## Young's modulus and Poisson's ratio of crystals of space group P3m1 that contain selenium

For this exercise I calculated the Young's modulus and Poisson's ratio of 10 crystals of space group P3m1 that contain selenium with SevenNet-l3i5, running SevenNet 0.13.0, and collected the results in the table below. The formula alone fixes the mean atomic mass, so this column does not depend on the calculations.

| crystal | mean atomic mass (u) | Young's modulus (GPa) | Poisson's ratio |
|---|---|---|---|
| Mn4Hg2TeSe5 | 95 | 26.2 | 0.3992 |
| Zn4Te3Se | 90 | 50.7 | 0.3176 |
| Cd4TeSeS2 | 90 | 36.6 | 0.3650 |
| Zn2Hg2SeS3 | 88 | 45.0 | 0.3564 |
| Zn2TeSe | 84 | 52.8 | 0.3228 |
| Zn4TeSe3 | 78 | 49.5 | 0.3404 |
| Mg2Hg2SeS3 | 78 | 42.8 | 0.3530 |
| La2HSeSF | 68 | 96.3 | 0.2881 |
| MgZn2Se3 | 65 | 47.4 | 0.3433 |
| Mg4TeSeS2 | 46 | 46.7 | 0.3259 |

No crystal in the table has a Poisson's ratio above that of Mn4Hg2TeSe5 (0.3992) or below that of La2HSeSF (0.2881). On the whole, Poisson's ratio falls as Young's modulus rises in this table, though not in every case. There are exceptions, such as Zn2Hg2SeS3 and Mg2Hg2SeS3: Zn2Hg2SeS3 has the higher Young's modulus (45.0 GPa against 42.8 GPa), yet its Poisson's ratio is higher (0.3564 against 0.3530). A mean Poisson's ratio of 0.3695 holds for the 3 crystals that contain mercury, and one of 0.3290 for all others.